## Calculated minimum direct gaps of crystals that contain yttrium

The table lists the minimum direct gaps of 9 crystals that contain yttrium, which I calculated with r2SCAN in GPAW 26.7.0. Before these calculations, the structures were relaxed with PBE. I list the mean atomic mass for reference. It comes from the formula, not from the calculations.

| crystal | structure | mean atomic mass (u) | minimum direct gap (eV) |
|---|---|---|---|
| YScAl2O6 | P-3m1 | 28.38 | 4.837 |
| YAlO3 | cubic perovskite | 32.78 | 3.980 |
| YSc2N3 | P-3m1 | 36.81 | 1.157 |
| Y2ScAlN4 | Pmm2 | 38.22 | 1.789 |
| YAlGa2N4 | P-42m | 38.92 | 2.517 |
| LaYSc2O6 | R32 | 41.37 | 4.547 |
| Y2Zr2O7 | Fd-3m | 42.93 | 3.397 |
| La2YScO6 | P3m1 | 50.77 | 3.827 |
| Y2Se2S | P-6m2 | 73.56 | 1.968 |

I find no clear link between the mean atomic mass and the minimum direct gap in this set. The largest minimum direct gap I found is that of YScAl2O6 (4.837 eV). The smallest minimum direct gap is that of YSc2N3 (1.157 eV). The mean minimum direct gap is 4.118 eV for the 5 crystals that contain oxygen and 1.858 eV for the remaining ones.